## Refractive index and band gap of crystals of four elements

The following table collects refractive index and band gap for 6 crystals of four elements. These are calculated values, obtained with r2SCAN+D3(BJ)-ATM using the unnamed code. These calculations start from structures that had been relaxed with r2SCAN, not with the method used for the values themselves.

```
crystal    structure  long-wavelength refractive index  band gap (eV)
MgAlGaO4          Cm                              1.80          3.983
K2TaNbO6          Cm                              2.21          2.614
YScNb2O8         I-4                              2.19          3.974
Zr2SiGeO8      I-4m2                              2.00          5.235
ScZnGaO4         R3m                              2.01          2.937
ThZrTiO6          Cm                              2.14          3.691
```

Crystals with a larger band gap tend to have a lower refractive index. We should not read too much into this tendency. For YScNb2O8 the band gap is 3.974 eV and for ScZnGaO4 it is 2.937 eV, so YScNb2O8 has the larger band gap. Its refractive index, however, is higher, at 2.19 against 2.01.